Calculated values of shear modulus and minimum optical phonon frequency across crystals that contain niobium

We report the shear modulus and minimum optical phonon frequency of 9 crystals that contain niobium. Every value results from a calculation with SevenNet-l3i5+D3(BJ) in SevenNet 0.13.0.

| crystal | structure | shear modulus (GPa) | min. optical phonon at Γ (cm⁻¹) |
|---|---|---|---|
| TaNbP2 | Imm2 | 102.85 | 133 |
| Y6TaNbO14 | C2/m | 84.26 | -78 |
| Sr2ScNbO6 | P4/mmm | 82.76 | -159 |
| LiNbAgSbO6 | R3 | 72.67 | 84 |
| Na2NbSbO6 | R-3 | 59.82 | 75 |
| NbRhSi | half-Heusler | 45.98 | 223 |
| Ta3Nb3Br16 | Cm | 16.15 | 17 |
| NbRhPb | half-Heusler | 9.22 | 142 |
| ScNbCl8 | P2 | 6.70 | 43 |

With 102.85 GPa, TaNbP2 reaches the highest shear modulus of the set. ScNbCl8 marks the other end with 6.70 GPa. The minimum optical phonon frequency and the shear modulus show no clear relation in this table.

We list imaginary phonon frequencies as negative numbers. Any negative entry therefore indicates that the structure is unstable in the form given.